All values in the table were calculated with PBEsol using SIESTA. They cover the density of states near the Fermi level and work function of 8 films with (010) faces. Geometries were taken from a prior relaxation with r2SCAN.

```
crystal           crystal structure    film  DOS within 0.2 eV of the Fermi level (states/eV per atom)  work function (eV)
TaAsP(010)                     C2/m  10.0 Å                                                      0.271                 4.5
PdPtSi2(010)                 Pmn2_1  16.6 Å                                                      0.366                 4.8
Cu2Pt(010)                   P2_1/m   6.7 Å                                                      0.483                 4.6
CoNiSi2(010)                 Pmc2_1  11.5 Å                                                      0.493                 4.0
Zr3Ru2MoSi3(010)               Amm2  17.7 Å                                                      0.532                 3.7
Ti3MoN2(010)                   Imm2   6.2 Å                                                      0.896                 3.0
ZrHfCo4Si4(010)                C2/m   5.5 Å                                                      1.014                 4.4
PtRu5(010)                     Pmmn   6.4 Å                                                      1.206                 5.1
```

No systematic dependence of the density of states near the Fermi level on the work function is apparent. PtRu5(010) marks the upper end of the work function range with 5.1 eV, and Ti3MoN2(010) the lower end with 3.0 eV. Averaged over the 3 crystals that contain platinum, the work function is 4.8 eV, against 3.9 eV for the rest.